The table below lists the density, elastic constant C13, elastic constant C12 and elastic constant C11 of 8 crystals of space group R3m, calculated with rVV10 in the unnamed plane-wave code.

```
crystal  density (g/cm³)  C13 (GPa)  C12 (GPa)  C11 (GPa)
Ga2TeSe            5.037         13      20.13      74.36
WO2               10.213         16     168.39     507.34
WS2                7.391         16      54.12     227.43
WTe2               9.081         17      26.71     120.74
WSe2               8.848         17      38.47     176.24
MoSe2              6.598         17      42.32     161.94
GeTe               5.663         20      19.42      82.05
InBiS3             5.592         22      49.74      78.02
```

The upper end of the density range was 10.213 g/cm³, for WO2. The lower end was 5.037 g/cm³, for Ga2TeSe. Crystals with a higher density generally had a higher elastic constant C11 as well. WTe2 and WS2 went against this trend. WTe2 had the higher density of the two (9.081 g/cm³ against 7.391 g/cm³), yet its elastic constant C11 was lower: 120.74 GPa against 227.43 GPa. Averaged over the 4 crystals that contain tungsten, the density was 8.883 g/cm³. For the rest it was 5.723 g/cm³. The density showed no steady direction down the group: WO2 10.213 g/cm³, WS2 7.391 g/cm³, WSe2 8.848 g/cm³, WTe2 9.081 g/cm³.